The table lists the transverse speed of sound, longitudinal speed of sound and minimum direct gap of 13 crystals that contain tin, calculated with PBEsol in SIESTA 5.4.2.

| crystal | transverse speed of sound (km/s) | longitudinal speed of sound (km/s) | minimum direct gap (eV) |
|---|---|---|---|
| SnSiO4 (Cmmm) | 4.59 | 8.27 | 1.6 |
| Si11Sn (P-4m2) | 4.50 | 7.65 | 0.2 |
| MgSnPbS3 (P3m1) | 2.52 | 4.52 | 0.5 |
| SnS2 (Fd-3m) | 2.49 | 4.16 | 1.1 |
| SnSiO4 (Pc) | 2.44 | 4.11 | 2.5 |
| ZrSn3S8 (R-3m) | 2.41 | 4.15 | 0.5 |
| KSnAs (P6_3mc) | 2.07 | 3.55 | 0.4 |
| Sn3As4 (P-43m) | 2.02 | 3.60 | 0.7 |
| CdSnF4 (R-3m) | 1.94 | 4.63 | 3.2 |
| KSnSb (P6_3mc) | 1.81 | 3.18 | 0.4 |
| SnS2 (I-42d) | 1.59 | 2.75 | 1.6 |
| Cs4SnS4 (P-43m) | 1.36 | 2.54 | 2.2 |
| Cs2SnF6 (Fm-3m) | 1.33 | 2.61 | 5.4 |

In most cases, the longitudinal speed of sound is higher where the transverse speed of sound is higher. SnSiO4 (Pc) and CdSnF4 depart from this tendency. SnSiO4 (Pc) has the higher transverse speed of sound (2.44 km/s against 1.94 km/s), yet its longitudinal speed of sound (4.11 km/s) is lower than that of CdSnF4 (4.63 km/s).